The following table gives mean nearest-neighbour distance and surface energy for each of 9 films that contain aluminium, as calculated at the PET-OMAD-S level in UPET 0.3.1.

| crystal | crystal structure | film | mean nearest-neighbour distance (Å) | surface energy (J/m²) |
|---|---|---|---|---|
| AlGaIn2N4(010) | Cm | 6.7 Å | 1.923 | 1.580 |
| AlPt(001) | P2_13 | 9.7 Å | 2.535 | 1.562 |
| AlCu(110) | P4/mmm | 7.9 Å | 2.553 | 1.270 |
| Al4CuAu(100) | I422 | 9.2 Å | 2.513 | 1.227 |
| Al2GaP2N(100) | Imm2 | 5.4 Å | 2.117 | 1.125 |
| MgAlGaO4(11-20) | R3m | 4.8 Å | 1.827 | 0.959 |
| AlAs(110) | zinc blende | 10.0 Å | 2.440 | 0.785 |
| Al2GaSbAs2(010) | Cm | 4.2 Å | 2.448 | 0.571 |
| AlGaSbP(11-20) | R3m | 4.2 Å | 2.384 | 0.508 |

The mean nearest-neighbour distance ranges from 1.827 Å for MgAlGaO4(11-20) to 2.553 Å for AlCu(110). For these crystals, knowing the mean nearest-neighbour distance says little about the surface energy.